# A comparison of band gap, ionisation energy and electron affinity across films that contain oxygen

Listed below are 8 films that contain oxygen, each with its band gap, ionisation energy and electron affinity, all calculated with rSCAN as implemented in VASP 6.6.1. Prior to these calculations, all structures were relaxed with PBEsol.

| crystal | crystal structure | film | band gap (eV) | ionisation energy (eV) | electron affinity (eV) |
|---|---|---|---|---|---|
| Sc2SnSe2O3(001) | – | 10 Å, Se at the surface | 0.2 | 5.707 | 5.49 |
| Na2SO4(010) | Fddd | 7.3 Å | 5.0 | 6.745 | 1.75 |
| LiAlO2(11-20) | R-3m | 9.8 Å | 4.1 | 6.113 | 2.02 |
| Ba3In2O6(101) | I4/mmm | 12.3 Å | 1.4 | 4.655 | 3.26 |
| TiO2(001) | Pnma | 9.0 Å | 3.0 | 6.977 | 4.00 |
| TaVO5(010) | P2_1/m | 3.7 Å | 2.1 | 7.226 | 5.13 |
| Al2O3(0001) | R-3c | 6.5 Å | 5.9 | 7.437 | 1.57 |
| V2Cd2O7(110) | C2/m | 16.3 Å | 2.9 | 7.507 | 4.65 |

The table shows a broad inverse tendency: where the band gap is larger, the electron affinity is usually smaller. One departure concerns V2Cd2O7(110) and Ba3In2O6(101). With a band gap of 2.9 eV, V2Cd2O7(110) exceeds Ba3In2O6(101) (1.4 eV), while its electron affinity, at 4.65 eV, is larger than that of Ba3In2O6(101), at 3.26 eV. Of the crystals listed, Al2O3(0001) has the largest band gap, at 5.9 eV, and Sc2SnSe2O3(001) the smallest band gap, at 0.2 eV.